The table below lists the gap between filled and empty levels and defect formation energy of 16 point defects in crystals that contain oxygen. All values were calculated with PBEsol in GPAW.

```
crystal,crystal structure,defect,gap between filled and empty levels (eV),defect formation energy (eV)
ScIn2Cu3O6,C2/m,"Sc-on-In antisite, cell of 36 atoms",1.272,-5.0
MgZn3O4,I-42m,"Mg-on-Zn antisite (site 1 of 2), +2.4% biaxial strain in the (001) plane, cell of 32 atoms",1.319,-2.4
Ta2O5,Cmmm,"H interstitial, cell of 29 atoms",0.000,0.2
SnPbO3,R3c,"Sn-on-Pb antisite, cell of 30 atoms",1.015,0.2
SiO2,P3_221,"O vacancy, cell of 26 atoms",5.553,1.1
Rb2Zr3OF12,R-3m,"Rb interstitial, cell of 37 atoms",0.000,1.1
Zr2HfSiO8,I-4,"Si-on-Zr antisite (4-fold site), cell of 24 atoms",4.017,3.2
CrFeO3,R32,"Cr vacancy, cell of 39 atoms",0.016,3.4
MgZn2CdO4,R3m,"Cd-on-Mg antisite, cell of 32 atoms",0.253,3.4
MgSO4,Cmcm,"O vacancy (3-fold site), cell of 35 atoms",4.820,3.6
CoAgO2,P6_3/mmc,"Co vacancy, cell of 31 atoms",0.000,3.8
ScZnInO4,R3m,"Zn vacancy, cell of 27 atoms",0.053,5.9
ZrO2,Pca2_1,"O vacancy (4-fold site), cell of 23 atoms",1.049,6.0
LaLuO3,P-3m1,"O vacancy (12-fold site), cell of 29 atoms",0.954,6.2
MgZnO2,P3m1,"Mg vacancy, cell of 35 atoms",0.000,8.5
LuPO4,I4_1/amd,"P-on-Lu antisite, cell of 36 atoms",4.539,8.9
```

Among these crystals, the Sc-on-In antisite in ScIn2Cu3O6 had the lowest defect formation energy (-5.0 eV) and the P-on-Lu antisite in LuPO4 the highest (8.9 eV). Within this set of crystals, the defect formation energy and the gap between filled and empty levels showed no clear connection.

All defects were neutral. Their energies were given relative to the pure elements, with which atoms were exchanged.